# Mean nearest-neighbour distance, minimum direct gap, ionisation energy and electron affinity across films that contain carbon

The table holds calculated mean nearest-neighbour distance, minimum direct gap, ionisation energy and electron affinity for 13 films that contain carbon. All runs used PBE in VASP.

```
crystal          crystal structure                    film  mean nearest-neighbour distance (Å)  minimum direct gap (eV)  ionisation energy (eV)  electron affinity (eV)
In2CS(11-20)                   R3m                   5.8 Å                                 2.26                      0.4                    4.75                     4.4
MgSnTeC(11-20)                   –  8 Å, Te at the surface                                 2.29                      0.4                    4.54                     4.3
Ag2CO3(001)                 P2_1/m                   5.0 Å                                 1.56                      1.8                    5.81                     4.3
SiPbC2(11-20)               P6_3mc                   5.1 Å                                 1.84                      0.4                    4.47                     4.2
Al2Ga2C3(11-20)               R-3m                   8.4 Å                                 1.98                      1.2                    4.77                     3.9
Si2TeC2O7(010)                   –  8 Å, Te at the surface                                 1.49                      1.8                    5.30                     3.7
CaMgC4(010)                     Cm                   5.5 Å                                 1.60                      2.5                    5.87                     3.4
AlAuC2N4(010)                 C2/m                   7.9 Å                                 1.42                      2.3                    5.66                     3.3
Al4C3(10-11)                  R-3m                  14.4 Å                                 1.97                      1.6                    4.28                     2.9
PbCO3(001)                    Pnma                   4.3 Å                                 1.53                      3.4                    5.78                     2.5
Ca4TeCI2(010)                 C2/m                  10.4 Å                                 2.69                      0.6                    2.89                     2.3
Cs2PtC2(11-20)               P-3m1                   8.6 Å                                 2.17                      0.9                    2.07                     1.6
NaLiC2(100)                   Imm2                   4.1 Å                                 1.81                      3.9                    4.67                     0.9
```

On the whole, a larger minimum direct gap mostly comes with a smaller mean nearest-neighbour distance here. NaLiC2(100) and Si2TeC2O7(010) do not fit the tendency. With 3.9 eV against 1.8 eV, NaLiC2(100) has the larger minimum direct gap, while its mean nearest-neighbour distance of 1.81 Å is larger than the 1.49 Å of Si2TeC2O7(010). Cs2PtC2(11-20) compared with SiPbC2(11-20) is a further case. Its minimum direct gap is larger (0.9 eV vs. 0.4 eV), and its mean nearest-neighbour distance is nevertheless larger (2.17 Å vs. 1.84 Å).